# Formation energy and volume per atom for a set of crystals of space group Cmmm

The table below lists the formation energy and volume per atom of 14 crystals of space group Cmmm, all calculated at the PBEsol level with VASP 6.6.1.

| crystal | formation energy (eV/atom) | volume per atom (Å³) |
|---|---|---|
| NiAg | 0.32 | 13.7 |
| CoAg3 | 0.30 | 15.3 |
| Cd2NiH4 | 0.11 | 9.9 |
| TaMn | 0.05 | 14.2 |
| AlCo2Mo | -0.18 | 12.1 |
| YNiRh4 | -0.28 | 15.6 |
| ZrAlInNi2 | -0.38 | 15.7 |
| TlAsI4 | -0.45 | 40.5 |
| Al8CoCuRh2Ru4 | -0.73 | 12.9 |
| Sb2O5 | -1.27 | 13.8 |
| Na6ICl5 | -1.73 | 24.0 |
| TiSeO4 | -1.81 | 10.9 |
| Mg5HgO6 | -2.26 | 10.5 |
| HfSiGeSnO8 | -2.40 | 10.4 |

Of the crystals in the table, NiAg has the highest formation energy, at 0.32 eV/atom, and HfSiGeSnO8 the lowest, at -2.40 eV/atom. Within this table, the formation energy and the volume per atom show no clear relation to one another. Those crystals that contain oxygen, 4 in number, average -1.94 eV/atom in formation energy, whereas the rest average -0.30 eV/atom. These results do not show that all of the crystals can be made. Some of them have so far been described only on paper.